A table of calculated bulk modulus, Debye temperature, lattice parameter a and elastic constant C44 for crystals with the rock-salt structure

For 6 crystals with the rock-salt structure, the bulk modulus, Debye temperature, lattice parameter a and elastic constant C44 were computed at the PBE level with VASP. The values are given in the table.

```
crystal	bulk modulus (GPa)	elastic Debye temperature (K)	a (Å)	C44 (GPa)
NaI	16	157	6.53	7
LiI	20	191	6.02	14
RbH	11	198	6.05	8
NdS	68	287	5.78	23
PrN	119	387	5.07	67
ScP	98	542	5.32	50
```

The extremes of the lattice parameter a were 6.53 Å for NaI and 5.07 Å for PrN. The sequence by lattice parameter a was the sequence by elastic constant C44 reversed, for every crystal in the table.